### Crystals that contain gallium and their volume per atom, formation energy and density

We have now calculated the volume per atom, formation energy and density for 10 crystals that contain gallium, using PBE in CP2K 2026.2, and the results are collected in the table. We did not calculate the mean atomic mass. It is simply worked out from the formula.

```
crystal,structure,volume per atom (Å³),mean atomic mass (u),formation energy (eV/atom),density (g/cm³)
LaGaO3,R-3c,12.316,51.3,-2.604,6.9
YGaIn2O6,R3,12.834,48.4,-2.054,6.3
LuAlGaN3,Imm2,10.822,52.3,-0.904,8.0
GaAs,zinc blende,23.980,72.3,-0.358,5.0
Al2Ga3Sb4As,Cm,28.917,82.5,-0.204,4.7
Ga2In2SbAsP2,P3m1,26.915,78.5,-0.203,4.8
AlGa7Sb2As6,R3,23.468,75.5,-0.183,5.3
Nb3Ga,Cu3Au type,17.488,87.1,-0.129,8.3
Ga4Sb2PN,R3m,23.104,70.9,0.010,5.1
GaBSbN3,P3m1,11.406,40.7,0.259,5.9
```

On the whole, the volume per atom goes down as the density goes up, although some crystals may not fit the trend. A case that breaks the pattern is Nb3Ga next to GaBSbN3. Its density is higher, 8.3 g/cm³ compared with 5.9 g/cm³, and still its volume per atom is larger, 17.488 Å³ compared with 11.406 Å³. The higher density of Nb3Ga comes entirely from the mass of its atoms. They average 87.1 u, against 40.7 u in GaBSbN3, which outweighs the larger volume per atom of Nb3Ga. The volume per atom is largest for Al2Ga3Sb4As and smallest for LuAlGaN3, with values of 28.917 Å³ and 10.822 Å³. Not every crystal in this list is known to be makeable, and calculations like these cannot tell us. Some exist only on paper.